We calculated the density and lattice parameter a of 17 crystals of space group R3m that contain arsenic with GFN1-xTB in tblite 0.8.0, and the results are listed below. The mean atomic mass is fixed by the formula, so it is not a calculated result like the rest.

| crystal | density (g/cm³) | a (Å) | mean atomic mass (u) |
|---|---|---|---|
| Al4GaAsP4 | 2.89 | 3.9427 | 38 |
| Al7As3P4 | 2.97 | 3.9317 | 38 |
| Al8As5P3 | 3.30 | 3.9337 | 43 |
| Al4SbAsP2 | 3.43 | 3.9727 | 46 |
| Al3InAs2P2 | 3.74 | 4.0149 | 51 |
| Al5SbAs3P | 3.83 | 3.9712 | 51 |
| Al2GaInAs2P2 | 4.09 | 4.0317 | 56 |
| Al4InAs4N | 4.33 | 3.8762 | 54 |
| AlInAsP | 4.34 | 4.0900 | 62 |
| Ga4SbAsP2 | 4.58 | 4.1008 | 67 |
| Ga7As6P | 4.83 | 4.0681 | 69 |
| B5SbAs2P2 | 4.84 | 3.3447 | 39 |
| Al2Ga3BiAs4 | 5.00 | 4.1813 | 77 |
| Ga4As3N | 5.08 | 3.9449 | 65 |
| In4SbAsP2 | 5.20 | 4.3209 | 90 |
| GaB4As5 | 5.42 | 3.4470 | 49 |
| In3BAs4 | 5.68 | 4.0010 | 82 |

No crystal here goes above the lattice parameter a of In4SbAsP2, which is 4.3209 Å, or below that of B5SbAs2P2, which is 3.3447 Å. On the whole, crystals with a higher mean atomic mass also have a larger lattice parameter a, though not every pair follows this.

Not every crystal fits, though. Al4InAs4N has a higher mean atomic mass than Al4SbAsP2 (54 u against 46 u), yet a smaller lattice parameter a (3.8762 Å against 3.9727 Å). Al4SbAsP2 3.9727 Å, Ga4SbAsP2 4.1008 Å, In4SbAsP2 4.3209 Å: along this series, where one element moves down its group, the lattice parameter a rises at every step. The 3 crystals that contain boron have a mean lattice parameter a of 3.5976 Å. The others average 4.0272 Å.